## Computed values of formation energy and minimum direct gap: crystals that contain tantalum

Listed below are 11 crystals that contain tantalum with their formation energy and minimum direct gap, as obtained from LDA calculations in Quantum ESPRESSO 7.5.

```
crystal     structure  formation energy (eV/atom)  minimum direct gap (eV)
TaGaO4         P3_121                      -2.603                     4.64
YTaO4            P2/c                      -3.657                     4.40
LaYTa2O8           P2                      -3.612                     4.14
YTaO4           P-4m2                      -3.471                     2.81
Ta2O5            Pmm2                      -3.212                     2.70
Li2TaVO6           R3                      -2.811                     2.45
LiTaNbAgO6         R3                      -2.586                     1.97
TaAg3Sb2O9      P-3m1                      -1.449                     1.35
Ta2VSbO10          Pm                      -2.600                     1.30
Ta2NbVO10          Pm                      -2.969                     1.24
YTaSe4           P2/c                      -1.119                     0.63
```

The highest formation energy in the table belongs to YTaSe4 (-1.119 eV/atom), the lowest formation energy to YTaO4 (P2/c) (-3.657 eV/atom). A larger minimum direct gap mostly goes with a lower formation energy in this set. An exception is TaGaO4: its minimum direct gap is larger than that of YTaO4 (P-4m2) (4.64 eV against 2.81 eV), but its formation energy is higher (-2.603 eV/atom against -3.471 eV/atom).